## Table of minimum direct gaps for crystals of space group R3m that contain selenium

This table gives the minimum direct gaps for 6 crystals of space group R3m that contain selenium. The values come from calculations with SCAN, done in GPAW 26.7.0. The crystal structures had been relaxed with PBE before these calculations. The mean atomic mass is not a result of the calculations. It follows from the formula.

```
crystal  mean atomic mass (u)  minimum direct gap (eV)
MgZnSe2                  61.9                      2.0
MgCdSe2                  73.7                      1.7
MgPbSeS                  85.6                      1.5
Cd2TeSe                 107.8                      0.5
HgPbSeS                 129.7                      1.0
Pb2SeS                  131.4                      1.3
```

Of all crystals in the table, MgZnSe2 has the largest minimum direct gap, at 2.0 eV. The smallest minimum direct gap belongs to Cd2TeSe, at 0.5 eV. The mean atomic mass and the minimum direct gap tend to move in opposite directions. Where the mean atomic mass is higher, the minimum direct gap is mostly smaller. The tendency fails for Pb2SeS and Cd2TeSe. Of the two, Pb2SeS has the higher mean atomic mass, with 131.4 u against 107.8 u. But the minimum direct gap of Pb2SeS is larger: 1.3 eV against 0.5 eV. If only the 3 crystals that contain magnesium are counted, the mean minimum direct gap is 1.7 eV. The other crystals give a mean of 0.9 eV.